# A table of computed change in volume per atom, density of states near the Fermi level and distance to the site's neighbours for gallium-doped crystals

Computed values of the change in volume per atom, density of states near the Fermi level and distance to the site's neighbours are given for 18 gallium-doped crystals. We used r2SCAN within VASP 6.6.1.

| crystal | crystal structure | defect | change in volume (%) | DOS within 0.4 eV of the Fermi level (states/eV per atom) | mean distance to neighbours (Å) |
|---|---|---|---|---|---|
| AlRh3 | P6_3/mmc | Ga-doped, cell of 24 atoms | 0.14 | 0.84 | 2.6895 |
| Al4RuMo | Cmmm | Ga-doped, cell of 36 atoms | 0.02 | 0.81 | 2.8504 |
| YZn | CsCl type | Ga-doped, cell of 32 atoms | -0.02 | 0.76 | 3.0893 |
| LaRu2Si2 | I4/mmm | Ga-doped, cell of 25 atoms | 0.73 | 0.45 | 2.4856 |
| Hf2Ge | I4/mcm | Ga-doped, cell of 24 atoms | 0.27 | 0.44 | 2.7825 |
| Mg | fcc | Ga-doped, cell of 27 atoms | -1.44 | 0.41 | 3.1092 |
| Al3Ni | Pmmm | Ga-doped, cell of 32 atoms | 0.04 | 0.36 | 2.7452 |
| Ti2NbAl9 | C2/m | Ga-doped, cell of 24 atoms | -0.01 | 0.33 | 2.8173 |
| Li2CdAu | Heusler | Ga-doped, cell of 32 atoms | -0.79 | 0.28 | 2.6635 |
| ZrAl3 | I4/mmm | Ga-doped, cell of 32 atoms | -0.01 | 0.24 | 2.9054 |
| TiAl6W | C2/m | Ga-doped, cell of 24 atoms | 0.00 | 0.24 | 2.7826 |
| Al3CoCuIr | P4mm | Ga-doped, cell of 24 atoms | 0.19 | 0.23 | 2.5897 |
| Al3NiPt | P3m1 | Ga-doped, cell of 30 atoms | 2.16 | 0.20 | 2.7278 |
| MoSi4C5 | P3m1 | Ga-doped, cell of 40 atoms | 0.93 | 0.14 | 2.0221 |
| Si2Ge3C | P3m1 | Ga-doped, cell of 24 atoms | 0.01 | 0.12 | 2.3489 |
| SiGe2Pb | Pmm2 | Ga-doped, cell of 32 atoms | -2.27 | 0.12 | 2.4403 |
| Si5C | P-6m2 | Ga-doped, cell of 36 atoms | 0.00 | 0.09 | 2.3129 |
| Al2AsN | Cm | Ga-doped, cell of 32 atoms | 0.10 | 0.04 | 1.9923 |

Among these crystals, the distance to the site's neighbours is largest for Ga-doped Mg (3.1092 Å). It is smallest for Ga-doped Al2AsN (1.9923 Å). A larger distance to the site's neighbours usually goes with a higher density of states near the Fermi level in this set.

Compare Ga-doped ZrAl3 with Ga-doped AlRh3. The distance to the site's neighbours is larger for Ga-doped ZrAl3 (2.9054 Å against 2.6895 Å). The density of states near the Fermi level is lower for Ga-doped ZrAl3 (0.24 states/eV per atom against 0.84 states/eV per atom). Consider Ga-doped Al4RuMo and Ga-doped Ti2NbAl9. Their distances to the site's neighbours are close (2.8504 Å and 2.8173 Å). Their densities of states near the Fermi level are clearly different (0.81 states/eV per atom and 0.33 states/eV per atom). For the 3 crystals that contain carbon, the distance to the site's neighbours averages 2.2280 Å. For the others, it averages 2.7114 Å.